The table below lists the density, formation energy and volume per atom of 17 crystals that contain cobalt, all calculated with r2SCAN in the unnamed plane-wave code. Calculations of this kind do not tell us whether all of these crystals can actually be made, and some of them exist only on paper.

```
crystal              density (g/cm³)  formation energy (eV/atom)  volume per atom (Å³)
AlIn2Fe3Co6 (Immm)               8.6                     -0.1131                12.524
TiCo2Mo2Si3 (Cmcm)               7.1                     -0.5384                12.982
CoPdSiGe (Pm)                    8.1                     -0.3593                13.715
Fe2CoPt5 (I4/mmm)               16.7                     -0.2907                14.228
Fe3Co2Ni7 (P2/m)                 8.9                     -0.1194                10.872
Ti2CoNiO6 (R3)                   5.1                     -2.4740                10.107
Co3NiRuSi10 (Cm)                 5.2                     -0.3887                13.036
La2Ga5In5Co (I-4m2)              7.0                     -0.3292                22.966
Ti4CoNi3Si4 (Pm)                 5.8                     -0.8425                12.912
Hf4Co7Ge6 (Im-3m)               11.0                     -0.5118                13.846
CsCoCl3 (P6_3/mmc)               3.6                     -1.5882                27.358
ThCoSn (P-62m)                  10.8                     -0.4516                20.992
Al4CoNiPt2 (Amm2)                9.8                     -0.7835                13.082
CoNiAs2 (P-3m1)                  8.1                     -0.2362                13.757
Co3Ni3Sn4TeS3 (Cm)               7.6                     -0.2074                16.496
Al5Co2Cu3 (P4/mmm)               6.0                     -0.3537                12.320
Al3CoNi2 (P-3m1)                 6.1                     -0.6010                11.603
```

CsCoCl3 shows the largest volume per atom in this set, 27.358 Å³, and Ti2CoNiO6 the smallest, 10.107 Å³. No clear trend links the density to the volume per atom in the data shown here. Density is the mean atomic mass divided by the volume per atom. With the mass in u and the volume in Å³, multiplying the quotient by 1.6605 gives the density in g/cm³. The 8 crystals that contain nickel have a mean volume per atom of 12.733 Å³, while the others average 16.770 Å³.